### Calculated band gap, ionisation energy and electron affinity of films that contain selenium

We report the band gap, ionisation energy and electron affinity of 7 films that contain selenium, calculated at the RPBE level with GPAW. Geometry relaxation had been carried out with PBE before these calculations.

| crystal | crystal structure | film | band gap (eV) | ionisation energy (eV) | electron affinity (eV) |
|---|---|---|---|---|---|
| Cs3Na6B3Se2O7(100) | – | 9 Å, Se at the surface | 1.7 | 3.18 | 1.53 |
| ZnBeSe2(11-20) | P3m1 | 7.7 Å | 2.8 | 5.84 | 3.02 |
| Ge2Sn2Te3Se(010) | Cm | 4.3 Å | 0.8 | 4.42 | 3.57 |
| HgCdSe2(11-20) | P3m1 | 4.4 Å | 1.8 | 5.62 | 3.85 |
| Ge3TeSeS(010) | Cm | 6.0 Å | 0.9 | 4.97 | 4.11 |
| InCuSeS(11-20) | R3m | 6.0 Å | 0.4 | 4.62 | 4.19 |
| HgSe(110) | zinc blende | 11.1 Å | 0.4 | 5.19 | 4.79 |

In general, electron affinity falls as band gap rises in this set. For ZnBeSe2(11-20) and Cs3Na6B3Se2O7(100), the trend is reversed: 2.8 eV against 1.7 eV in band gap, but 3.02 eV against 1.53 eV in electron affinity, so the electron affinity of ZnBeSe2(11-20) is larger.